This entry lists 7 crystals that contain copper together with their formation energy and density of states near the Fermi level, which I obtained from PBE calculations in CP2K 2026.2.

| crystal | formation energy (eV/atom) | DOS within 0.2 eV of the Fermi level (states/eV per atom) |
|---|---|---|
| NiCuRu (P3m1) | 0.17 | 1.2 |
| Al3Co2CuRu2 (P2/m) | -0.31 | 1.0 |
| NbCu (R-3m) | 0.24 | 0.9 |
| CuMo (R-3m) | 0.36 | 0.7 |
| Cu5Ir (R-3m) | 0.40 | 0.7 |
| NiCuAg4Ge2 (Pmm2) | 0.13 | 0.4 |
| Al3Cu5 (P2/m) | -0.19 | 0.2 |

Of all entries, NiCuRu comes out with the highest density of states near the Fermi level (1.2 states/eV per atom), while Al3Cu5 has the lowest (0.2 states/eV per atom). In this set the density of states near the Fermi level does not follow the formation energy in any clear way.